## Maximum zone-centre phonon frequency without LO shift, volume per atom and minimum optical phonon frequency, calculated for crystals that contain calcium

We calculated maximum zone-centre phonon frequency without LO shift, volume per atom and minimum optical phonon frequency for 10 crystals that contain calcium with PET-OMat-S, running UPET 0.3.1. The values follow.

```
crystal     structure  max. phonon at Γ, no LO shift (cm⁻¹)  volume per atom (Å³)  min. optical phonon at Γ (cm⁻¹)
CaPbH4         Pmn2_1                                  1003                  13.1                            26.05
CaSnN2           R-3m                                   768                  19.7                            53.68
CaLiP           P-62m                                   383                  19.5                           147.20
CaGaTlN2           Cm                                   490                  15.6                           -39.76
CaCu2P2        I4/mmm                                   381                  15.7                           -32.16
Ca3SeS2         P-6m2                                   308                  24.6                            97.49
Ca2Ti2MnO8       C2/m                                   659                  12.4                            87.33
Ca2ScSbO6      P4/mmm                                   779                  13.1                          -106.97
CaMg2Al2           Cm                                   346                  24.5                            95.37
CaSn2PbSe6     P4/mmm                                   208                  29.7                          -115.73
```

Broadly, maximum zone-centre phonon frequency without LO shift falls as volume per atom rises. An exception is CaSnN2. Its volume per atom, 19.7 Å³, is larger than that of CaGaTlN2, 15.6 Å³, but its maximum zone-centre phonon frequency without LO shift, 768 cm⁻¹, is higher than the 490 cm⁻¹ of CaGaTlN2. With volume per atom 19.7 Å³ for CaSnN2 and 19.5 Å³ for CaLiP, the two are close, yet their maximum zone-centre phonon frequencies without LO shift differ clearly: 768 cm⁻¹ against 383 cm⁻¹.

The table lists some phonon frequencies as negative. These are imaginary frequencies and show that this form of the structure is not stable.